## Band gaps computed for a set of crystals that contain lead

This table holds the band gaps for 10 crystals that contain lead. None of it is measured: the numbers were computed with PW91, using GPAW 26.7.0. The crystal structures were relaxed beforehand with PBE, not with the method used for these values. Keep in mind that the mean atomic mass is fixed by the formula and is not an output of the calculations.

```
crystal      structure  band gap (eV)  mean atomic mass (u)
Mg3PbF8           Cmmm           3.73                  36.0
Ga2PbO4           Ama2           3.46                  58.7
HfSnPb2O6          R3m           2.94                  80.8
PbTiO3            P4mm           1.93                  60.6
TaPb2BiO6         I4/m           1.43                  90.0
Cs2PbCl6         Fm-3m           1.39                  76.2
Pb2SeS          P4/mmm           0.32                 131.4
BaPb              Cmcm           0.00                 172.3
Si3Ge4SnPbC         Cm           0.00                  71.3
ZnPbTeS           Pmmn           0.00                 108.1
```

If you sort by band gap, you will see the mean atomic mass fall as the band gap rises for most of the crystals, though not for every one. An exception to watch for is TaPb2BiO6. Its band gap of 1.43 eV is above the 0.00 eV of Si3Ge4SnPbC, and still its mean atomic mass (90.0 u) is higher than that of Si3Ge4SnPbC (71.3 u).